# Table of shear modulus, mean nearest-neighbour distance and elastic constant C12 for crystals of two elements

Calculations with PBE, performed in SIESTA, provide the shear modulus, mean nearest-neighbour distance and elastic constant C12 of the 8 crystals of two elements tabulated below.

```json
[
  {"crystal": "HfOs", "structure": "CsCl type", "shear modulus (GPa)": 119.50, "mean nearest-neighbour distance (Å)": 2.826, "C12 (GPa)": 136.27},
  {"crystal": "AlRh", "structure": "CsCl type", "shear modulus (GPa)": 93.62, "mean nearest-neighbour distance (Å)": 2.606, "C12 (GPa)": 146.75},
  {"crystal": "MgO", "structure": "zinc blende", "shear modulus (GPa)": 43.38, "mean nearest-neighbour distance (Å)": 2.007, "C12 (GPa)": 95.22},
  {"crystal": "AlAs", "structure": "zinc blende", "shear modulus (GPa)": 40.08, "mean nearest-neighbour distance (Å)": 2.495, "C12 (GPa)": 48.07},
  {"crystal": "LuBi", "structure": "rock salt", "shear modulus (GPa)": 33.41, "mean nearest-neighbour distance (Å)": 3.115, "C12 (GPa)": 17.95},
  {"crystal": "SnSe", "structure": "rock salt", "shear modulus (GPa)": 31.52, "mean nearest-neighbour distance (Å)": 3.050, "C12 (GPa)": 14.66},
  {"crystal": "Mg3Sn", "structure": "Cu3Au type", "shear modulus (GPa)": 25.46, "mean nearest-neighbour distance (Å)": 3.183, "C12 (GPa)": 27.38},
  {"crystal": "BaLi5", "structure": "P6/mmm", "shear modulus (GPa)": 5.20, "mean nearest-neighbour distance (Å)": 3.153, "C12 (GPa)": 7.78}
]
```

Of all crystals listed, HfOs shows the highest shear modulus (119.50 GPa). At the other end of the range stands BaLi5, with 5.20 GPa. The data suggest that shear modulus and elastic constant C12 are linked, in the sense that a higher elastic constant C12 is mostly found together with a higher shear modulus. Against this tendency, HfOs has a higher shear modulus than AlRh (119.50 GPa and 93.62 GPa) but a lower elastic constant C12 (136.27 GPa and 146.75 GPa).